With PBEsol in CP2K 2026.2, the net spin moments per atom were calculated for 16 crystals that contain titanium. The table collects the results. Before these calculations, the crystal structures had been relaxed with r2SCAN. Unlike the other columns, the mean atomic mass was not calculated but taken from the formula.

\begin{tabular}{lrr}
\hline
crystal & mean atomic mass (u) & net moment per atom (μB) \\
\hline
Ti3WO8 (Immm) & 38 & 0.03 \\
LaTiO3 (P3m1) & 47 & 0.20 \\
HfTi2VO8 (Pm) & 38 & 0.08 \\
Hf2TiWO8 (Pmmm) & 60 & 0.00 \\
LaTiAl2O6 (Imm2) & 34 & 0.10 \\
TiMnO3 (R-3) & 30 & 0.00 \\
TiTaO4 (I4\_1md) & 49 & 0.16 \\
TiFeO3 (R-3) & 30 & 0.80 \\
TiTa2Cr2C5 (I4/mmm) & 57 & 0.39 \\
HfTi2WO8 (Cmmm) & 49 & 0.13 \\
HfTi4CrN6 (P3m1) & 42 & 0.00 \\
HfTi2TaO8 (Pm) & 49 & 0.08 \\
TiTaO4 (I-4m2) & 49 & 0.13 \\
Ti2NbVO8 (C222) & 31 & 0.16 \\
LaMgTiO4 (I4mm) & 39 & 0.14 \\
Sr3Ti2RuO9 (P4/mmm) & 40 & 0.04 \\
\hline
\end{tabular}

As far as this table goes, mean atomic mass does not follow net spin moment per atom in any clear way.